Crystals that contain gallium: volume per atom, density, band gap and formation energy

What follows is a table of 18 crystals that contain gallium together with their volume per atom, density, band gap and formation energy. The values are not measured but calculated, using r2SCAN as implemented in the unnamed plane-wave code.

```
crystal            volume per atom (Å³)  density (g/cm³)  band gap (eV)  formation energy (eV/atom)
Ga3In5 (Fmmm)                      23.3            6.992           0.00                       0.091
GaP (WC type)                      17.4            4.795           0.00                       0.138
Ga2In2AsN3 (R3m)                   16.1            6.276           0.00                      -0.168
Ga2In5Sb7 (R3m)                    33.4            5.553           0.00                      -0.217
MgAlGaO4 (Cm)                       9.8            4.483           3.98                      -2.797
Ga6Sb3As2P (Cm)                    25.3            5.277           0.00                      -0.303
GaIn6As7 (R3)                      27.6            5.516           0.17                      -0.396
GaP (wurtzite)                     20.3            4.128           1.74                      -0.517
GaIn5Sb6 (P3m1)                    34.2            5.559           0.00                      -0.214
Ga2In2Sb3As (R3m)                  30.5            5.506           0.00                      -0.213
AlGa (Cmcm)                        18.2            4.414           0.00                       0.193
Mg2AlGa3O8 (Cm)                    10.0            4.888           3.63                      -2.576
Ga4AsP3 (R3m)                      20.9            4.447           1.65                      -0.502
GaP (NiAs type)                    16.9            4.944           0.00                       0.012
Ga4InP5 (R3m)                      21.3            4.274           1.52                      -0.470
GaIn5N6 (P3m1)                     14.9            6.763           0.18                      -0.146
Ga2In5N7 (R3m)                     14.4            6.691           0.17                      -0.180
Ga7In (I4/mmm)                     19.1            6.568           0.00                       0.145
```

The formation energy and the band gap tend to run in opposite directions: where the formation energy is higher, the band gap is mostly smaller. The tendency does not hold everywhere. Compared with Ga6Sb3As2P, GaIn5N6 has the higher formation energy (-0.146 eV/atom against -0.303 eV/atom) but a band gap that is larger, 0.18 eV against 0.00 eV. The comparison of Ga2In5N7 with Ga2In5Sb7 also runs against the trend. With a formation energy of -0.180 eV/atom, Ga2In5N7 exceeds the -0.217 eV/atom of Ga2In5Sb7 and thus has the higher formation energy, but its band gap (0.17 eV) is larger than the value of 0.00 eV obtained for Ga2In5Sb7. Among these crystals the formation energy is highest for AlGa, at 0.193 eV/atom, and lowest for MgAlGaO4, at -2.797 eV/atom. A mean formation energy of -1.727 eV/atom is found for the 3 crystals that contain aluminium, and of -0.196 eV/atom for the rest.